**Results for crystals of space group R3m that contain oxygen: elastic constant C44, elastic constant C33, bulk modulus and elastic constant C11**

The elastic constant C44, elastic constant C33, bulk modulus and elastic constant C11 of 16 crystals of space group R3m that contain oxygen were computed at the PBEsol level with Quantum ESPRESSO. The table below gives the results.

| crystal | C44 (GPa) | C33 (GPa) | bulk modulus (GPa) | C11 (GPa) |
|---|---|---|---|---|
| AgCNO | 2 | 70.14 | 30.5 | 30.39 |
| LiCoSeO | 3 | 49.76 | 52.6 | 172.50 |
| CsBrO3 | 10 | 24.50 | 17.8 | 38.27 |
| CsRbBr2O6 | 11 | 22.52 | 18.1 | 39.58 |
| InAsO3 | 15 | 90.19 | 82.4 | 155.84 |
| K2IBrO6 | 17 | 26.33 | 22.5 | 50.31 |
| LiHO | 18 | 106.22 | 50.7 | 95.56 |
| BaCO3 | 20 | 38.70 | 48.0 | 124.14 |
| Sc2CdO4 | 21 | 239.20 | 152.0 | 219.42 |
| ScZnAlO4 | 52 | 269.18 | 164.6 | 231.91 |
| Sc2ZnO4 | 54 | 235.93 | 163.1 | 265.89 |
| ScInO3 | 57 | 258.96 | 165.6 | 267.18 |
| MgSc2O4 | 67 | 198.45 | 150.6 | 258.44 |
| MgScGaO4 | 73 | 237.30 | 166.1 | 264.13 |
| AlInO3 | 105 | 322.90 | 197.3 | 304.65 |
| AlGaO3 | 114 | 376.46 | 216.0 | 362.61 |

A higher elastic constant C44 tended to go with a higher elastic constant C11. An exception appeared between K2IBrO6 and LiCoSeO. The elastic constant C44 was 17 GPa for K2IBrO6 and 3 GPa for LiCoSeO, but the elastic constant C11 was 50.31 GPa and 172.50 GPa, so the elastic constant C11 of K2IBrO6 was lower. LiHO and InAsO3 formed a further exception. LiHO had the higher elastic constant C44 (18 GPa against 15 GPa), yet its elastic constant C11 was lower (95.56 GPa against 155.84 GPa). The mean elastic constant C44 was 90 GPa for the 3 crystals that contain aluminium and 28 GPa for all other entries.